The following table gives net spin moments per atom for 8 crystals that contain selenium, as calculated by Quantum ESPRESSO at the PBE level. Before the property calculations, each structure was relaxed with PBE+D3(BJ). The column for mean atomic mass is computed from the formula alone.

| crystal | structure | mean atomic mass (u) | net moment per atom (μB) |
|---|---|---|---|
| ReTeSe | P-6m2 | 131 | 0.08 |
| MnBi2Te2Se2 | R3m | 127 | 0.71 |
| MnBi2Te2Se2 | R-3m | 127 | 0.71 |
| Hf2VTe3Se3 | P3m1 | 114 | 0.13 |
| ReW3Se8 | P-6m2 | 114 | 0.00 |
| VSn2Te3Se3 | P3m1 | 101 | 0.15 |
| VW3Se4S4 | P-6m2 | 87 | 0.05 |
| VSeS | P-6m2 | 54 | 0.23 |

There is no evident relation between net spin moment per atom and mean atomic mass among these crystals. The 5 crystals that contain tellurium have a mean net spin moment per atom of 0.36 μB. For the others, the mean is 0.09 μB.